Here we have 6 crystals of space group P3m1, and the table gives their effective electron mass and band gap as we calculate them with PBE in GPAW. The geometry comes from another method: we relax each crystal structure with rev-vdW-DF2 before computing anything else.

| crystal | electron mass (mₑ) | band gap (eV) |
|---|---|---|
| W2Mo2Te7Se | 0.6 | 0.50 |
| WMo3Te5Se3 | 0.7 | 0.42 |
| B2SeC | 0.8 | 0.57 |
| B2CS | 1.0 | 1.33 |
| ScGe2SbTe5 | 0.3 | 0.41 |
| Sn3Se5S | 0.3 | 0.51 |

If we compare any two crystals, the one with the larger band gap most often has the larger effective electron mass as well. One exception shows up with Sn3Se5S and WMo3Te5Se3: Sn3Se5S has the larger band gap (0.51 eV against 0.42 eV), and still its effective electron mass is smaller, 0.3 mₑ against 0.7 mₑ.